What we had here were 14 crystals of space group Amm2, and for each of them we calculated the density and mean nearest-neighbour distance with PET-OMat-S, using UPET.

```json
[
  {"crystal": "KScSn2O6", "density (g/cm³)": 5.01, "mean nearest-neighbour distance (Å)": 2.11},
  {"crystal": "Ba3HfTi2O9", "density (g/cm³)": 6.53, "mean nearest-neighbour distance (Å)": 2.12},
  {"crystal": "Ta2MoSiN2", "density (g/cm³)": 10.63, "mean nearest-neighbour distance (Å)": 2.14},
  {"crystal": "TaNb4C5", "density (g/cm³)": 8.68, "mean nearest-neighbour distance (Å)": 2.28},
  {"crystal": "Fe4CoNiPt2", "density (g/cm³)": 13.10, "mean nearest-neighbour distance (Å)": 2.45},
  {"crystal": "GaAl3As4", "density (g/cm³)": 3.96, "mean nearest-neighbour distance (Å)": 2.48},
  {"crystal": "Co5RhW2", "density (g/cm³)": 13.16, "mean nearest-neighbour distance (Å)": 2.52},
  {"crystal": "Ta2Co3Mo3", "density (g/cm³)": 11.81, "mean nearest-neighbour distance (Å)": 2.57},
  {"crystal": "Ge5Sn3", "density (g/cm³)": 5.22, "mean nearest-neighbour distance (Å)": 2.60},
  {"crystal": "Ti5NiGeSn", "density (g/cm³)": 6.17, "mean nearest-neighbour distance (Å)": 2.64},
  {"crystal": "Ta2NbW3", "density (g/cm³)": 16.29, "mean nearest-neighbour distance (Å)": 2.76},
  {"crystal": "MgCd2HgTe4", "density (g/cm³)": 5.53, "mean nearest-neighbour distance (Å)": 2.85},
  {"crystal": "Ca2AgGe", "density (g/cm³)": 4.18, "mean nearest-neighbour distance (Å)": 2.99},
  {"crystal": "Mg14ZnSn", "density (g/cm³)": 2.44, "mean nearest-neighbour distance (Å)": 3.12}
]
```

The largest mean nearest-neighbour distance in the table belonged to Mg14ZnSn (3.12 Å), and the smallest mean nearest-neighbour distance belonged to KScSn2O6 (2.11 Å). Put side by side, mean nearest-neighbour distance and density showed no clear relation for these crystals. Ta2Co3Mo3 and Ge5Sn3 had nearly the same mean nearest-neighbour distance, 2.57 Å and 2.60 Å, but clearly different densities, 11.81 g/cm³ and 5.22 g/cm³.